Below are the volume per atom, formation energy and elastic constant C44 for 14 crystals of space group I4/m. All values come from PET-OMAD-S calculations that I ran in UPET.

| crystal | volume per atom (Å³) | formation energy (eV/atom) | C44 (GPa) |
|---|---|---|---|
| Ba2CaReS6 | 23.9 | -1.29 | 0.2 |
| Cs5Br4Cl | 45.3 | -1.91 | 3.1 |
| CdPb4Te5 | 32.1 | -0.34 | 9.4 |
| Sn4S5 | 23.7 | -0.44 | 12.9 |
| In2Te5 | 33.2 | -0.20 | 14.8 |
| Mg5TeS4 | 19.1 | -1.31 | 42.5 |
| Ti5S4 | 15.9 | -1.43 | 67.1 |
| TiW4 | 15.6 | -0.07 | 94.7 |
| Ta4WC5 | 10.8 | -0.51 | 103.2 |
| YIn4N5 | 12.9 | -0.26 | 105.2 |
| Nb4CN4 | 11.3 | -0.99 | 112.5 |
| ZrHf4N5 | 11.4 | -1.95 | 113.9 |
| Hf5CN4 | 11.5 | -1.80 | 133.1 |
| Y4HfN5 | 13.5 | -1.92 | 133.4 |

I find the highest elastic constant C44 for Y4HfN5, 133.4 GPa, and the lowest elastic constant C44 for Ba2CaReS6, 0.2 GPa. Elastic constant C44 and volume per atom broadly move in opposite directions. Most crystals with a higher elastic constant C44 have a smaller volume per atom. An example against the trend: Y4HfN5 has a higher elastic constant C44 than Ta4WC5, 133.4 GPa compared with 103.2 GPa, and still a larger volume per atom, 13.5 Å³ compared with 10.8 Å³. The 5 crystals that contain nitrogen have a mean elastic constant C44 of 119.6 GPa. For the others the mean is 38.7 GPa.